Listed below are 16 crystals that contain titanium with their elastic constant C44, Young's modulus and formation energy, all calculated in MACE with MACE-MPA-0.

| crystal | C44 (GPa) | Young's modulus (GPa) | formation energy (eV/atom) |
|---|---|---|---|
| TiPbTeO2 (P4/mmm) | 5.19 | 80 | -1.288 |
| K2TiSb2S6 (P-3) | 8.02 | 34 | -0.856 |
| BaTiSe3 (cubic perovskite) | 21.32 | 56 | -1.420 |
| TiPbSeO2 (P4/mmm) | 22.64 | 129 | -1.682 |
| Ti4AlCdC2 (P-6m2) | 63.80 | 178 | -0.668 |
| TiCdN2 (I-42d) | 64.27 | 127 | -0.702 |
| Ti2MnFe (P4/mmm) | 66.31 | 216 | -0.361 |
| Ti4SiGe (P-6m2) | 70.59 | 189 | -0.582 |
| ScTiO3 (R3c) | 73.37 | 172 | -3.308 |
| TiZnN2 (I-42d) | 88.31 | 148 | -0.895 |
| Sr3TiNb2O9 (P-3m1) | 97.90 | 216 | -3.047 |
| TiAl3O6 (R3) | 99.53 | 284 | -3.068 |
| TiTaN2 (P-3m1) | 105.13 | 382 | -1.253 |
| TiTaAl2 (P4/mmm) | 108.97 | 172 | -0.316 |
| TiNbVCo9 (P4mm) | 138.73 | 267 | -0.198 |
| Ti2Nb2MoC5 (R-3m) | 213.57 | 446 | -0.541 |

Ti2Nb2MoC5 has the highest elastic constant C44 in the table (213.57 GPa). The lowest belongs to TiPbTeO2 (5.19 GPa). The elastic constant C44 and the Young's modulus mostly rise together across the table. One exception is TiTaAl2. It has a higher elastic constant C44 than Ti2MnFe, 108.97 GPa against 66.31 GPa, but a lower Young's modulus, 172 GPa against 216 GPa. Likewise, TiZnN2 does not follow the tendency relative to Ti4AlCdC2. Its elastic constant C44 is higher (88.31 GPa against 63.80 GPa), and its Young's modulus is nevertheless lower (148 GPa against 178 GPa). Averaged over the 3 crystals that contain niobium, the elastic constant C44 is 150.07 GPa, against 61.34 GPa for the rest.